# Band gaps of crystals that contain selenium

The table lists the band gaps of 11 crystals that contain selenium, calculated with PBE in GPAW. The geometries come from an earlier relaxation with PBEsol. The column for mean atomic mass is derived from the formula, not from the calculations.

| crystal | structure | mean atomic mass (u) | band gap (eV) |
|---|---|---|---|
| TiSnSe4 | P222_1 | 80 | 0.74 |
| AgBiSe2 | R-3m | 119 | 0.93 |
| SeO2 | P4_32_12 | 37 | 2.61 |
| Cd4Te3Se | Cc | 114 | 0.62 |
| Ga2Sb2Te4SeS | Imm2 | 100 | 0.00 |
| MgZnHg2Se4 | C2 | 101 | 0.41 |
| ZnGa2Se4 | I-4 | 74 | 1.58 |
| Cd4TeSe3 | Pm-3m | 102 | 0.00 |
| SnBi2Se4 | I-4m2 | 122 | 0.00 |
| TaCu2AgSe4 | P-42m | 91 | 1.47 |
| LiBiSe2 | R3m | 93 | 1.12 |

There is a tendency for the band gap to be smaller where the mean atomic mass is higher. The tendency does not hold for AgBiSe2 and Ga2Sb2Te4SeS. Although AgBiSe2 has a higher mean atomic mass, 119 u compared with 100 u, its band gap of 0.93 eV is larger than the 0.00 eV of Ga2Sb2Te4SeS. The mean band gap is 0.21 eV among the 3 crystals that contain tellurium and 1.11 eV among the others. Measured band gaps are usually larger than those obtained with PBE.